**Formation energy and mean nearest-neighbour distance of crystals of space group I4/mmm**

Calculations with PET-OMat-S in UPET provide the formation energy and mean nearest-neighbour distance of the 9 crystals of space group I4/mmm compiled below.

```
crystal,formation energy (eV/atom),mean nearest-neighbour distance (Å)
Ni4CuSn2Sb,0.197,2.52
W3Mo2,-0.005,2.75
ScCr5Sn2C2,-0.020,2.19
VNi2,-0.208,2.47
Ti2AlCu,-0.242,2.77
Mn4Pt5,-0.308,2.73
BaRh2B2,-0.480,2.39
BaCo2P2,-0.848,2.44
Cs2InBiBr4Cl2,-1.419,3.10
```

The formation energy of Ni4CuSn2Sb, 0.197 eV/atom, is the highest formation energy in the set. At the other end lies Cs2InBiBr4Cl2, with -1.419 eV/atom. Within the present data, the formation energy gives no clear indication of the mean nearest-neighbour distance.